The table lists the elastic constant C11, density and elastic constant C12 of 10 crystals that contain niobium, calculated with PBE in the unnamed code.

```
crystal            C11 (GPa)  density (g/cm³)  C12 (GPa)
Nb5C2N3 (R-3m)        497.03              8.0     190.10
Ta2NbC3 (P-3m1)       583.14             12.1     164.00
Ti6NbN7 (R-3m)        509.92              5.8     148.95
NbP (NiAs type)       239.59              6.3     124.87
BaNb2O6 (P-31m)       196.25              4.9     110.54
Hf3NbC4 (Pm-3m)       541.26             11.5     106.78
Nb3Sb (Pm-3n)         312.59              9.0     102.07
Nb4PC2S (P-6m2)       333.62              6.9     100.91
Sr3LiNbO6 (R-3c)      164.90              4.8      73.98
LuNbSi2O8 (I-4m2)     362.73              5.6      54.58
```

The highest density belongs to Ta2NbC3 (12.1 g/cm³), the lowest to Sr3LiNbO6 (4.8 g/cm³). Crystals with a higher density mostly have a higher elastic constant C11 as well. Counter to this tendency, the elastic constant C11 of Nb3Sb (312.59 GPa) is lower than that of Ti6NbN7 (509.92 GPa), even though the density of Nb3Sb is higher (9.0 g/cm³ vs 5.8 g/cm³). The 4 crystals that contain carbon have a mean density of 9.6 g/cm³, the others a mean of 6.1 g/cm³.